**Computed elastic constant C33 and shear modulus of selected crystals of three elements**

Using PET-MAD-S 1.6+D3(BJ) in UPET 0.3.1, I worked out the elastic constant C33 and shear modulus for 10 crystals of three elements, and these calculated values make up the table below. The mean atomic mass was not calculated but simply worked out from each formula.

```
crystal         C33 (GPa)  mean atomic mass (u)  shear modulus (GPa)
AlGa2N3 (P3m1)      428.5                 34.74               118.12
BaSr3F8 (R-3m)      114.2                 46.01                32.61
B7Sb4P3 (R3m)       329.5                 46.83               104.72
YAgS2 (P3m1)         99.3                 65.22                17.04
Ga6As5P (P3m1)      154.8                 68.66                42.60
Ba3WO6 (R-3)        129.8                 69.18                25.50
ZrPI (P3m1)          41.5                 83.03                21.35
Cd2TeS (P3m1)        79.6                 96.12                14.37
ZnPbSe2 (R3m)        24.1                107.63                12.21
Hg3SeS2 (R3)         84.5                124.14                12.03
```

The shear modulus is highest for AlGa2N3, at 118.12 GPa, and lowest for Hg3SeS2, at 12.03 GPa. Crystals whose shear modulus is higher mostly turn out to have a lower mean atomic mass.

Ba3WO6 and YAgS2 are a case where the tendency fails, since Ba3WO6 has the higher shear modulus (25.50 GPa compared with 17.04 GPa) but a mean atomic mass that is higher (69.18 u compared with 65.22 u). Averaged over the 3 crystals that contain sulfur, the shear modulus is 14.48 GPa, compared with 51.02 GPa for the rest.